**Debye temperature and maximum zone-centre phonon frequency without LO shift of crystals of two elements**

For 14 crystals of two elements, the Debye temperature and maximum zone-centre phonon frequency without LO shift were calculated with PBEsol, using Quantum ESPRESSO. The results are given in the following table.

| crystal | elastic Debye temperature (K) | max. phonon at Γ, no LO shift (cm⁻¹) |
|---|---|---|
| CsNa2 (P6_3/mmc) | 106 | 113.69 |
| CsI (CsCl type) | 120 | 58.34 |
| PdSe (P4_2/mmc) | 150 | 275.99 |
| CsCl (CsCl type) | 166 | 93.25 |
| CdSe (zinc blende) | 182 | 166.79 |
| In2Pd (antifluorite) | 215 | 154.86 |
| LaCl3 (P6_3/m) | 245 | 250.62 |
| SiSn (Imm2) | 276 | 428.93 |
| Al2Se3 (R-3c) | 359 | 360.21 |
| NiCu3 (Cu3Au type) | 385 | 278.10 |
| Nb3Ir (Pm-3n) | 396 | 291.75 |
| NbAl (Cmmm) | 458 | 320.27 |
| SiO2 (P4_12_12) | 542 | 1180.20 |
| Al3Co (Cu3Au type) | 550 | 408.62 |

A higher Debye temperature mostly goes together with a higher maximum zone-centre phonon frequency without LO shift in this table. One departure from this concerns In2Pd and PdSe. Although the Debye temperature of In2Pd is higher, at 215 K against 150 K, its maximum zone-centre phonon frequency without LO shift is lower, at 154.86 cm⁻¹ against 275.99 cm⁻¹.